Mean nearest-neighbour distance, elastic constant C44, density and elastic constant C12 of crystals that contain gold from calculation

The following table reports calculated mean nearest-neighbour distance, elastic constant C44, density and elastic constant C12 for 9 crystals that contain gold, obtained with PET-OMAD-S in UPET.

| crystal | structure | mean nearest-neighbour distance (Å) | C44 (GPa) | density (g/cm³) | C12 (GPa) |
|---|---|---|---|---|---|
| LuAu | CsCl type | 3.02 | 36.23 | 14.55 | 75.14 |
| HfCdAu2Sn2 | R3m | 2.78 | 21.51 | 11.37 | 81.66 |
| Li6InAuS4 | R-3 | 2.38 | 3.70 | 3.72 | 25.99 |
| InAuBi | half-Heusler | 2.93 | 0.82 | 11.11 | 63.54 |
| AlAgAu | R3m | 2.65 | 37.25 | 11.18 | 88.18 |
| YAu2 | I4/mmm | 2.98 | 43.44 | 13.27 | 92.24 |
| Zr4AuP | P4/mcc | 2.73 | 57.41 | 8.50 | 114.66 |
| TiInAu2 | Heusler | 2.84 | 55.68 | 13.11 | 130.13 |
| In3Au2Sn | R3m | 2.83 | 12.51 | 10.04 | 59.67 |

The elastic constant C44 and the elastic constant C12 are positively correlated: where the elastic constant C44 is higher, the elastic constant C12 is usually higher too. This trend is not without exceptions. LuAu has a higher elastic constant C44 than HfCdAu2Sn2 (36.23 GPa against 21.51 GPa), yet its elastic constant C12 is lower (75.14 GPa against 81.66 GPa). With an elastic constant C12 of 130.13 GPa, TiInAu2 stands at the upper end of the range, while Li6InAuS4, at 25.99 GPa, marks the lower end.